### Point defects in crystals that contain selenium: distance to the site's neighbours, change in volume per atom, substitution energy and density of states near the Fermi level

Each of the 6 point defects in crystals that contain selenium in the table was calculated with r2SCAN+D3(BJ) in VASP 6.6.1, and the table gives the resulting distance to the site's neighbours, change in volume per atom, substitution energy and density of states near the Fermi level.

| crystal | crystal structure | defect | mean distance to neighbours (Å) | change in volume (%) | substitution energy (eV) | DOS within 0.4 eV of the Fermi level (states/eV per atom) |
|---|---|---|---|---|---|---|
| ZrPt2Se6 | P-3m1 | Hf-doped, cell of 36 atoms | 2.658 | 0.12 | 0.05 | 0.12 |
| Zr2TiSe6 | C2/m | La-doped, cell of 27 atoms | 2.910 | 2.51 | 0.43 | 0.25 |
| Pt2SnSe6 | P-3m1 | Cl-doped, cell of 36 atoms | 2.573 | 0.36 | 0.50 | 0.16 |
| ZrHf2Te2Se4 | P3m1 | I-doped, cell of 36 atoms | 2.970 | 1.30 | 0.70 | 0.27 |
| GeSn2Se6 | P-3m1 | Sb-doped, cell of 36 atoms | 2.729 | 0.28 | 0.80 | 0.13 |
| NbSe2 | P-6m2 | Sb-doped, cell of 36 atoms | 2.853 | −0.04 | 2.10 | 0.74 |

There is a general tendency for a larger distance to the site's neighbours to go with a higher density of states near the Fermi level. The comparison of Hf-doped ZrPt2Se6 with Cl-doped Pt2SnSe6 runs against the tendency: the distance to the site's neighbours of Hf-doped ZrPt2Se6 is larger (2.658 Å against 2.573 Å), whereas its density of states near the Fermi level is lower (0.12 states/eV per atom against 0.16 states/eV per atom). The defect energies are given for neutral defects, with atoms exchanged with the pure elements.